# Crystals of three elements: minimum direct gaps

Calculated values of minimum direct gaps for 7 crystals of three elements are collected in the table. The calculations used vdW-DF-C09 in SIESTA 5.4.2. The crystal structures were relaxed beforehand with another method, LDA. Mean atomic masses are taken from the formula and are not results of the calculations.

```
crystal           mean atomic mass (u)  minimum direct gap (eV)
Li5AgCl6 (C2/m)                  29.61                    3.929
MgSn2Br6 (P-31m)                 82.35                    1.946
Ta3NbO10 (Pm)                    56.84                    2.560
Pb5SeS4 (I4/mmm)                124.32                    0.164
LaYO3 (C2/m)                     55.16                    3.935
Ge2SiN4 (P2_1/m)                 32.77                    3.030
Au4S3O3 (C2)                     93.21                    0.603
```

As a rule, a higher mean atomic mass goes with a smaller minimum direct gap in this table. LaYO3 runs against this: its mean atomic mass is higher than that of Li5AgCl6 (55.16 u against 29.61 u), yet its minimum direct gap, 3.935 eV, is larger than the 3.929 eV of Li5AgCl6. The minimum direct gap is largest for LaYO3 (3.935 eV) and smallest for Pb5SeS4 (0.164 eV).